So far, 19 point defects in crystals that contain selenium have been calculated with PBE+D3(BJ) in VASP, and their maximum gap near the Fermi level and defect formation energy are listed in the table.

| crystal | crystal structure | defect | max. gap near the Fermi level (eV) | defect formation energy (eV) |
|---|---|---|---|---|
| Sb2SeSI2 | Pmn2_1 | H interstitial, cell of 25 atoms | 1.11 | 1.2 |
| Mo4TeSe3S4 | P3m1 | Se vacancy (site 1 of 3), cell of 35 atoms | 0.40 | 2.9 |
| Bi2SeO5 | Aem2 | O interstitial, cell of 33 atoms | 2.88 | -0.3 |
| Ga3InSe2S2 | P3m1 | In vacancy, cell of 31 atoms | 0.92 | 2.5 |
| WMo3SeS7 | P3m1 | S vacancy (site 2 of 7), cell of 47 atoms | 0.48 | 3.5 |
| Sb4Te3Se3 | Pm | Te-on-Se antisite (site 1 of 6), cell of 40 atoms | 0.49 | 0.2 |
| In2SeS | P-3m1 | In-on-S antisite, −1.5% biaxial strain in the (0001) plane, cell of 32 atoms | 0.48 | 3.1 |
| Ga4TeSeS2 | P3m1 | Te-on-S antisite (site 1 of 2), cell of 32 atoms | 0.51 | 0.8 |
| Sn4Se3S5 | Cm | S vacancy (site 5 of 5), cell of 23 atoms | 0.42 | 1.7 |
| WMo3Se4S4 | P3m1 | S vacancy (site 1 of 4), cell of 35 atoms | 0.49 | 3.6 |
| WMoSe2S2 | P-6m2 | Mo vacancy, cell of 23 atoms | 0.22 | 6.8 |
| W2Mo2TeSe7 | Pm | Te-on-Se antisite (site 6 of 7), cell of 24 atoms | 0.68 | 0.8 |
| MoSeS | P-6m2 | S-on-Se antisite, cell of 24 atoms | 0.68 | -0.5 |
| Mo2SeS3 | Pmn2_1 | S-on-Se antisite, cell of 24 atoms | 0.79 | -0.5 |
| Ga2In2TeSe3 | P3m1 | Te vacancy, −3% biaxial strain in the (0001) plane, cell of 31 atoms | 0.52 | 0.4 |
| In4TeSe2S | P3m1 | Te vacancy, cell of 31 atoms | 0.37 | 1.4 |
| BiSeI | Pnma | I-on-Se antisite, cell of 24 atoms | 1.39 | 0.7 |
| InSe | P6_3/mmc | O interstitial, −4.5% biaxial strain in the (0001) plane, cell of 33 atoms | 0.88 | -0.2 |
| GaSe | P6_3mc | Ga vacancy (site 3 of 4), cell of 47 atoms | 0.25 | 2.6 |

Crystals with a higher defect formation energy mostly have a smaller maximum gap near the Fermi level, though not in every case. The trend does not hold for the In vacancy in Ga3InSe2S2 and the Te-on-Se antisite in Sb4Te3Se3. Although the In vacancy in Ga3InSe2S2 has the higher defect formation energy (2.5 eV against 0.2 eV), its maximum gap near the Fermi level is larger: 0.92 eV against 0.49 eV. The largest maximum gap near the Fermi level in the table belongs to the O interstitial in Bi2SeO5, at 2.88 eV, and the smallest to the Mo vacancy in WMoSe2S2, at 0.22 eV.